### Crystals of two elements: bulk moduli

Here we have 15 crystals of two elements, and the table gives their bulk moduli as we calculate them with LDA in the unnamed code. The mean atomic mass in the table doesn't come from the calculations. We get it straight from the formula.

| crystal | structure | mean atomic mass (u) | bulk modulus (GPa) |
|---|---|---|---|
| BC5 | I-4m2 | 12 | 407 |
| MoIr3 | P6_3/mmc | 168 | 389 |
| WN2 | P-6m2 | 71 | 387 |
| TaN | P6/mmm | 97 | 314 |
| Cr2C | P-3m1 | 39 | 289 |
| ZrIr2 | Fd-3m | 159 | 284 |
| FeAl | CsCl type | 41 | 207 |
| SiNi | Pnma | 43 | 194 |
| InN | zinc blende | 64 | 146 |
| CuAl | Pm-3m | 45 | 140 |
| ScGe | Cmcm | 59 | 106 |
| CuGa2 | P4/mmm | 68 | 103 |
| GdSi | Pnma | 93 | 94 |
| GeAs | I4mm | 74 | 73 |
| AlSb | zinc blende | 74 | 56 |

Bulk modulus goes up and down with no clear relation to mean atomic mass in these crystals. The bulk modulus runs from 56 GPa for AlSb up to 407 GPa for BC5.